# Table of mean nearest-neighbour distance and bulk modulus for crystals that contain germanium

The table below contains 8 crystals that contain germanium, together with their mean nearest-neighbour distance and bulk modulus as calculated in MACE 0.3.16 with MACE-MPA-0+D3(BJ).

\begin{tabular}{lrrr}
\hline
crystal & structure & mean nearest-neighbour distance (Å) & bulk modulus (GPa) \\
\hline
HfSi2GeO8 & P2/m & 1.82 & 257.6 \\
Zn4SiGeSn2O12 & R3 & 1.91 & 202.1 \\
ZrHfGe2O8 & Cmm2 & 1.94 & 192.6 \\
LaTaGe2O8 & I-4m2 & 1.85 & 180.9 \\
ZrNiGe & half-Heusler & 2.53 & 162.9 \\
MgCdGe2P4 & I-4 & 2.38 & 79.9 \\
GeBiTe3 & P-31m & 2.69 & 32.5 \\
GeSn2Se6 & C2/m & 2.64 & 26.4 \\
\hline
\end{tabular}

The bulk modulus broadly runs against the mean nearest-neighbour distance: where the mean nearest-neighbour distance is larger, the bulk modulus is mostly lower. An exception is found in Zn4SiGeSn2O12 and LaTaGe2O8: although the mean nearest-neighbour distance of Zn4SiGeSn2O12 is larger (1.91 Å against 1.85 Å), its bulk modulus is higher than that of LaTaGe2O8 (202.1 GPa against 180.9 GPa). The mean bulk modulus is 208.3 GPa for the 4 crystals that contain oxygen and 75.4 GPa for the others. The highest bulk modulus in the table belongs to HfSi2GeO8, at 257.6 GPa, and the lowest to GeSn2Se6, at 26.4 GPa.